All entries in the table below, the effective electron mass and minimum direct gap of 11 crystals of space group P3m1, are results of calculations with PBE+D3 performed in GPAW. The crystal structures had been relaxed beforehand with PBE.

```
crystal     electron mass (mₑ)  minimum direct gap (eV)
Si5SnC6                  0.466                      2.5
LiCuCl2                  0.353                      1.4
Zn2Be2SeS3               0.230                      2.0
Mg2Zn3CdO6               0.223                      1.2
Ca2Zn2SeS3               0.223                      1.6
CuAgCl2                  0.202                      0.3
Al2Ga3InN6               0.190                      1.1
MgZnSe2                  0.131                      1.6
MgZnCdTe3                0.092                      0.9
MgCd2TeSe2               0.087                      0.7
ZnCd2TeSe2               0.060                      0.5
```

- As a rule, crystals with a larger effective electron mass also tend to have a larger minimum direct gap, though the tendency is not strict.
- The tendency breaks down for CuAgCl2 and MgZnCdTe3: CuAgCl2 has the larger effective electron mass of the two (0.202 mₑ against 0.092 mₑ), yet its minimum direct gap (0.3 eV) is smaller than that of MgZnCdTe3 (0.9 eV).
- Of the crystals in the table, Si5SnC6 has the largest effective electron mass, at 0.466 mₑ, and ZnCd2TeSe2 the smallest, at 0.060 mₑ.
- A useful split is between the 3 crystals that contain tellurium and the others. The mean effective electron mass is 0.080 mₑ for the former and 0.252 mₑ for the latter.